Change in volume per atom and maximum atomic spin moment computed for point defects in crystals that contain manganese

This table contains calculated values of the change in volume per atom and maximum atomic spin moment for 11 point defects in crystals that contain manganese. The calculations were made with PBE in the unnamed code.

```
crystal     crystal structure                      defect  change in volume (%)  max. spin moment of an atom (μB)
TiMn2SnO6                  R3  Sc-doped, cell of 40 atoms                -0.034                              4.03
MnZnS2                     Cm  Mg-doped, cell of 32 atoms                 0.899                              3.91
MnAl2O4                spinel  Ga-doped, cell of 28 atoms                 1.227                              3.87
Mn5O8                    C2/m   W-doped, cell of 26 atoms                11.396                              3.65
MnIn2FeO6               P-6m2                    4.17% Cl                 3.765                              3.58
MnFe2Pt                  Pmm2                    12.5% Pb                 1.708                              3.27
KMn2As2                I4/mmm  Cu-doped, cell of 25 atoms                 0.403                              3.15
Mn3Co3Sn2                Amm2                    8.33% Ti                 1.334                              2.57
MnFe6Co                P4/mmm  Ir-doped, cell of 32 atoms                 1.554                              2.41
Li2Mn3CdO8               R-3m  Mg-doped, cell of 28 atoms                -1.283                              2.34
MnP4                      P-1  Sn-doped, cell of 30 atoms                 3.209                              0.27
```

Sorting by the change in volume per atom does not bring the maximum atomic spin moment into any recognisable order. The maximum atomic spin moment ranges from 0.27 μB for Sn-doped MnP4 to 4.03 μB for Sc-doped TiMn2SnO6.